## Screening results: ionisation energy and band gap for films with (0001) faces

The table below lists the ionisation energy and band gap of 13 films with (0001) faces, all calculated with PBE in the unnamed plane-wave code.

| crystal | crystal structure | film | ionisation energy (eV) | band gap (eV) |
|---|---|---|---|---|
| Sc2O3(0001) | R-3c | 4.8 Å | 3.9 | 2.4 |
| MgTiO3(0001) | R-3 | 14.0 Å | 4.3 | 2.3 |
| TiGe(0001) | P6_3/mmc | 7.6 Å | 4.6 | 0.2 |
| Rh2O3(0001) | R-3c | 18.7 Å | 5.0 | 0.5 |
| Ni2O3(0001) | R-3c | 4.4 Å | 5.4 | 0.4 |
| La2O3(0001) | P-3m1 | 6.2 Å | 5.6 | 3.8 |
| Mg2TiSnO6(0001) | – | 9 Å, Sn at the surface | 5.7 | 2.1 |
| MgGeO3(0001) | R-3 | 13.9 Å | 5.8 | 3.6 |
| Sn3N4(0001) | P6_3/m | 6.9 Å | 5.8 | 0.3 |
| Ge3N4(0001) | P6_3/m | 6.2 Å | 6.2 | 1.1 |
| In2O3(0001) | R-3c | 12.3 Å | 6.3 | 1.2 |
| Mg2TiGeO6(0001) | – | 9 Å, Ge at the surface | 7.2 | 3.5 |
| SnO2(0001) | P3_121 | 8.5 Å | 7.5 | 1.8 |

Among these crystals, SnO2(0001) has the highest ionisation energy, at 7.5 eV, while Sc2O3(0001) has the lowest ionisation energy, at 3.9 eV. There is no clear link between the ionisation energy and the band gap in these results. A nearly equal ionisation energy, 5.6 eV for La2O3(0001) and 5.7 eV for Mg2TiSnO6(0001), does not mean a similar band gap: here it is 3.8 eV against 2.1 eV.